**Calculated Fermi velocity and density of states near the Fermi level of crystals of space group R-3m that contain oxygen**

Given below are Fermi velocity and density of states near the Fermi level of 9 crystals of space group R-3m that contain oxygen, as calculated with PBE using FLEUR MaX-R8.1. A separate PBEsol relaxation preceded these calculations. The mean atomic mass column is fixed by composition and is not a result of the calculations.

<table>
<tr><th>crystal</th><th>mean Fermi velocity (×10⁵ m/s)</th><th>DOS within 0.2 eV of the Fermi level (states/eV per atom)</th><th>mean atomic mass (u)</th></tr>
<tr><td>Ti2CO</td><td>4.834</td><td>0.42</td><td>30.94</td></tr>
<tr><td>Mn2SeO</td><td>3.700</td><td>0.45</td><td>51.21</td></tr>
<tr><td>TlAuO2</td><td>3.396</td><td>0.32</td><td>108.34</td></tr>
<tr><td>Cd2SeO</td><td>3.358</td><td>0.16</td><td>79.95</td></tr>
<tr><td>Fe2TeO</td><td>2.781</td><td>0.75</td><td>63.82</td></tr>
<tr><td>Fe2SeO</td><td>2.346</td><td>0.87</td><td>51.66</td></tr>
<tr><td>Fe2SO</td><td>2.249</td><td>1.04</td><td>39.94</td></tr>
<tr><td>MgCuO2</td><td>1.288</td><td>1.38</td><td>29.96</td></tr>
<tr><td>FeAgO2</td><td>1.143</td><td>0.84</td><td>48.93</td></tr>
</table>

Where the density of states near the Fermi level is higher, the Fermi velocity is usually lower. Compare Ti2CO (density of states near the Fermi level 0.42 states/eV per atom, Fermi velocity 4.834 ×10⁵ m/s) with Cd2SeO (density of states near the Fermi level 0.16 states/eV per atom, Fermi velocity 3.358 ×10⁵ m/s). Ti2CO has the higher density of states near the Fermi level, yet the higher Fermi velocity.